Here the calculated elastic constant C11, mean nearest-neighbour distance, minimum optical phonon frequency and Young's modulus are shown for 12 crystals that contain iodine. The values come from PET-MAD-S 1.6+D3(BJ) calculations carried out in UPET.

\begin{tabular}{lrrrr}
\hline
crystal & C11 (GPa) & mean nearest-neighbour distance (Å) & min. optical phonon at Γ (cm⁻¹) & Young's modulus (GPa) \\
\hline
Ca4CI4 (I4/mmm) & 60.46 & 2.93 & 61.93 & 57 \\
HfPI (P3m1) & 96.75 & 2.68 & 85.33 & 53 \\
ZrPI (P3m1) & 98.03 & 2.70 & 95.52 & 52 \\
Zn2PI (R3m) & 102.65 & 2.39 & 53.09 & 51 \\
ZnCdAsI (P3m1) & 76.97 & 2.58 & 30.56 & 42 \\
PTeI (P3m1) & 66.41 & 2.79 & 70.02 & 40 \\
MgZnAsI (P3m1) & 77.43 & 2.54 & 31.88 & 33 \\
SrPbI2F2 (R-3m) & 56.97 & 2.85 & 11.94 & 20 \\
ScSbI6 (R3) & 28.98 & 2.91 & 41.20 & 19 \\
BiSbI6 (R3) & 24.41 & 3.03 & 38.31 & 18 \\
YSbI6 (R3) & 25.34 & 3.03 & 37.59 & 16 \\
BiSbI6 (P312) & 25.92 & 3.04 & 31.38 & 16 \\
\hline
\end{tabular}

Across most of the table, the crystals with a higher Young's modulus are also the ones with a higher elastic constant C11. Zn2PI and Ca4CI4 are one counterexample. The Young's modulus of Ca4CI4 (57 GPa) is higher than that of Zn2PI (51 GPa), but the elastic constant C11 of Ca4CI4 (60.46 GPa) is lower than that of Zn2PI (102.65 GPa). The 4 crystals that contain antimony have a mean Young's modulus of 17 GPa, against 44 GPa for the rest.